## Comparing films that contain carbon by ionisation energy, electron affinity and band gap

What follows is a set of 6 films that contain carbon, with the ionisation energy, electron affinity and band gap of each worked out by calculation with HSE06@PBE in GPAW 26.7.0. Each structure had first been relaxed with PBE, a separate method from that used for the calculations themselves.

| crystal | crystal structure | film | ionisation energy (eV) | electron affinity (eV) | band gap (eV) |
|---|---|---|---|---|---|
| Ga2CS(11-20) | R3m | 8.8 Å | 5.50 | 4.03 | 1.5 |
| Si3Pb2C5(100) | C2 | 11.2 Å | 4.35 | 2.96 | 1.4 |
| CaBe2CS(11-20) | P3m1 | 6.9 Å | 3.99 | 1.31 | 2.7 |
| BaCO3(11-20) | R3m | 5.4 Å | 6.69 | 1.07 | 5.6 |
| NaC(110) | I4_1/acd | 4.8 Å | 5.57 | 0.79 | 4.8 |
| NaLiC2(100) | Imm2 | 8.1 Å | 5.58 | 0.76 | 4.8 |

The band gap spans the range from 1.4 eV for Si3Pb2C5(100) to 5.6 eV for BaCO3(11-20). On the whole, crystals with a larger band gap also have a higher ionisation energy, though the rule is not strict. The trend is not without exceptions. The band gap of CaBe2CS(11-20) is larger than that of Ga2CS(11-20), 2.7 eV compared with 1.5 eV, but the ionisation energy of CaBe2CS(11-20) is lower: 3.99 eV against 5.50 eV.